This table covers 6 point defects in crystals that contain copper. Their distance to the site's neighbours and change in volume per atom were calculated with PBEsol using the unnamed code.

```
crystal	crystal structure	defect	mean distance to neighbours (Å)	change in volume (%)
CuPd2Sn	Pmmm	12.5% Au	2.83	1.43
InCuSe2	I-42d	10% Sb	2.76	0.92
SrCuAs	P6_3/mmc	12.5% Sn	2.54	2.65
Cu4SnP10	R3m	O-doped, cell of 30 atoms	2.33	-2.02
InCu7O4	C2/m	F-doped, cell of 36 atoms	2.24	-5.87
CuBC4N4	P-43m	Ga-doped, cell of 40 atoms	1.87	-0.38
```

The change in volume per atom and the distance to the site's neighbours mostly rise together in this table. Compared with CuPd2Sn with 12.5% Au, SrCuAs with 12.5% Sn has a larger change in volume per atom, 2.65 % against 1.43 %. Even so, its distance to the site's neighbours of 2.54 Å is smaller than that of CuPd2Sn with 12.5% Au, 2.83 Å. In this set the change in volume per atom is largest for SrCuAs with 12.5% Sn (2.65 %) and smallest for F-doped InCu7O4 (−5.87 %).